Below, 11 point defects in crystals that contain carbon are compared by their defect formation energy, outward shift of the neighbours and maximum shift of a host atom. Every entry is a calculated result, obtained with PBEsol in the unnamed plane-wave code.

```
crystal     crystal structure                                              defect  defect formation energy (eV)  mean outward shift of neighbours (Å)  max. shift of a host atom (Å)
Hf3TiC4                  C2/m          Hf vacancy (site 1 of 2), cell of 31 atoms                           9.6                                   0.1                           0.08
Si5C3                    P3m1           C vacancy (site 2 of 3), cell of 31 atoms                          -1.3                                  -0.3                           1.14
ZrTaC2                   R-3m                        Ta vacancy, cell of 27 atoms                           6.9                                   0.1                           0.11
Si5Ge3C2                   Cm          Ge vacancy (site 2 of 3), cell of 29 atoms                           1.5                                  -0.4                           0.56
GePbC2                   P3m1          Ge vacancy (site 2 of 2), cell of 31 atoms                           5.9                                   0.3                           0.41
Ta6AlSiC4               P-6m2          Ta vacancy (site 3 of 3), cell of 47 atoms                           4.6                                   0.0                           0.09
Si4Ge3C                 P-43m                  C-on-Si antisite, cell of 64 atoms                           2.5                                  -0.4                           0.36
TaWC                     P3m1                  Ta-on-W antisite, cell of 27 atoms                          -0.8                                   0.0                           0.01
HfTaC2                   R-3m                 Ta-on-Hf antisite, cell of 28 atoms                           0.8                                   0.0                           0.03
YRh3C                   Pm-3m                         C vacancy, cell of 39 atoms                          -0.3                                   0.0                           0.06
Hf3Ti3C2N4                 Cm  Ti vacancy (next to 3 C and 3 N), cell of 35 atoms                           5.3                                   0.1                           0.15
```

Crystals with a higher defect formation energy tend to have a larger outward shift of the neighbours as well. The C-on-Si antisite in Si4Ge3C and the Ta-on-W antisite in TaWC run against this tendency. The C-on-Si antisite in Si4Ge3C has the higher defect formation energy (2.5 eV against -0.8 eV), yet its outward shift of the neighbours is smaller (-0.4 Å against 0.0 Å). The defect formation energy ranges from -1.3 eV for the C vacancy in Si5C3 to 9.6 eV for the Hf vacancy in Hf3TiC4.

The defects carry no charge. Their energies are for exchange of atoms with the pure elements.